Results for crystals that contain silicon: effective electron mass and minimum direct gap

The table lists the effective electron mass and minimum direct gap of 7 crystals that contain silicon, calculated with rSCAN in Quantum ESPRESSO. Relaxation of the crystal structures had been done with r2SCAN before the present calculations. Unlike the other columns, the mean atomic mass is taken from the formula, not from the calculations.

```
crystal    structure  electron mass (mₑ)  minimum direct gap (eV)  mean atomic mass (u)
SiO2          P6_222               0.517                     6.39                 20.03
MgZnSi2O6       C2/c               0.459                     4.90                 24.18
SiC         wurtzite               0.352                     4.45                 20.05
SiO2        P6_3/mmc               0.593                     5.99                 20.03
Zr2HfSiO8         Pm               0.716                     3.27                 43.08
HfTi2SiO8         Pm               1.108                     2.21                 35.86
Si3N4         P6_3/m               0.492                     5.21                 20.04
```

No crystal here exceeds SiO2 (P6_222) in minimum direct gap, and none falls below HfTi2SiO8. Crystals with a larger minimum direct gap tend to have a lower mean atomic mass, though not without exception. MgZnSi2O6 and SiC depart from this pattern. The minimum direct gap is larger for MgZnSi2O6 (4.90 eV) than for SiC (4.45 eV), yet the mean atomic mass of MgZnSi2O6, at 24.18 u, is higher than the 20.05 u found for SiC.